### Density, formation energy and mean nearest-neighbour distance of crystals that contain chlorine from calculation

All values of density, formation energy and mean nearest-neighbour distance in the table refer to 17 crystals that contain chlorine and were computed with UPET 0.3.1 at the PET-MAD-S 1.6 level.

```
crystal        structure  density (g/cm³)  formation energy (eV/atom)  mean nearest-neighbour distance (Å)
K2Na3Cl5          I4/mmm            2.074                     -2.1335                               2.8114
Na3BiSbCl9          P3m1            2.507                     -1.4203                               2.6309
Na6CdCl8           Fm-3m            2.527                     -1.9681                               2.7300
CsBr2Cl           P4/mmm            2.837                     -1.2337                               2.7743
SrMgCl4           P4/mmm            2.841                     -2.3038                               2.8382
YH2Cl             P6/mmm            3.112                     -1.2538                               2.3251
NaLi3AgBr2Cl3       Imm2            3.356                     -1.6873                               2.6602
Cs2SnCl6           Fm-3m            3.457                     -1.8078                               2.7330
K2SnI4BrCl          I4mm            3.948                     -1.2803                               2.9702
CsPbCl3             Amm2            4.165                     -1.7993                               3.0052
TlBiCl4             Cmmm            4.287                     -1.1567                               2.7789
LiNbNCl            P-6m2            4.655                     -1.0557                               2.2530
CuCl           rock salt            5.046                     -0.4126                               2.5349
Cu2ClF            P4/mmm            5.423                     -0.6803                               2.2550
AgCl           rock salt            5.548                     -0.6407                               2.7784
Pb5Br8Cl2           P4/n            6.301                     -1.2366                               3.0634
Hg2AsCl              R3m            6.994                     -0.2308                               2.6283
```

Across the table, the density generally follows the formation energy: where the formation energy is higher, the density is usually higher too. Not all pairs follow the trend. For CsBr2Cl, the formation energy is higher than for CsPbCl3 (-1.2337 eV/atom against -1.7993 eV/atom), while the density of CsBr2Cl (2.837 g/cm³) is lower than that of CsPbCl3 (4.165 g/cm³). An additional exception appears for Na3BiSbCl9 and SrMgCl4, where the higher formation energy belongs to Na3BiSbCl9 (-1.4203 eV/atom, as opposed to -2.3038 eV/atom) even though the density of Na3BiSbCl9 is lower (2.507 g/cm³ compared with 2.841 g/cm³).